# Work function and mean nearest-neighbour distance calculated for films that contain selenium

For this part of the report, 8 films that contain selenium were calculated with PBE in VASP 6.6.1, and their work function and mean nearest-neighbour distance are given in the table.

| crystal | crystal structure | film | work function (eV) | mean nearest-neighbour distance (Å) |
|---|---|---|---|---|
| LaSe(001) | rock salt | 18.3 Å | 2.407 | 2.991 |
| LaGd2Se3(001) | – | 9 Å, Gd at the surface | 2.706 | 2.922 |
| LaLu2Se3(001) | – | 9 Å, Lu at the surface | 3.113 | 2.869 |
| Sb2Te2Se(010) | Cm | 6.3 Å | 4.618 | 2.782 |
| GaSe(11-20) | NiAs type | 5.8 Å | 5.038 | 2.714 |
| Ta2Se(100) | P4/nmm | 5.0 Å | 3.837 | 2.603 |
| CuSe(10-10) | NiAs type | 13.4 Å | 5.425 | 2.557 |
| Ni2SeS(11-20) | P-6m2 | 3.6 Å | 4.854 | 2.253 |

The largest work function in the table was found for CuSe(10-10), at 5.425 eV, while the smallest work function was that of LaSe(001), at 2.407 eV. Crystals with a larger work function tended to have a smaller mean nearest-neighbour distance. The trend was broken by Sb2Te2Se(010) and Ta2Se(100): although the work function of Sb2Te2Se(010) (4.618 eV) was larger than that of Ta2Se(100) (3.837 eV), its mean nearest-neighbour distance (2.782 Å) was larger than that of Ta2Se(100) (2.603 Å). The 3 crystals that contain lanthanum had a mean work function of 2.742 eV, while the mean for the remaining crystals was 4.754 eV.